Calculations with PBEsol in VASP provided the defect formation energy and density of states near the Fermi level of the 9 point defects in crystals that contain tantalum collected in the following table.

```
crystal       crystal structure                                               defect  defect formation energy (eV)  DOS within 0.4 eV of the Fermi level (states/eV per atom)
Ta3Al5                     Pmmm           Al vacancy (site 1 of 4), cell of 31 atoms                         2.101                                                       0.49
TaNb2N3                    Amm2                         Ta vacancy, cell of 29 atoms                         3.629                                                       0.24
ZrTaC2                     R-3m                         Ta vacancy, cell of 27 atoms                         6.886                                                       0.26
Ta4GaSe8                  F-43m    Ga-on-Se antisite (3-fold site), cell of 26 atoms                         2.855                                                       0.39
YScTa2Ga4As4               C222                         Ta vacancy, cell of 23 atoms                         1.906                                                       0.48
TaNbAl6                    Cmmm                  Nb-on-Ta antisite, cell of 32 atoms                        -0.434                                                       0.16
Hf2TaNbN4                  P3m1                  Ta-on-Nb antisite, cell of 32 atoms                         0.130                                                       0.27
ZrTaN2                    P-6m2                         Ta vacancy, cell of 35 atoms                         3.159                                                       0.35
Ta2NbC3                  I4/mmm  C vacancy (next to 1 Nb and 5 Ta), cell of 29 atoms                         0.601                                                       0.37
```

The values given here reveal no systematic dependence of the density of states near the Fermi level on the defect formation energy. Energies are given for neutral defects, with the pure elements serving as the reference for atoms added or removed.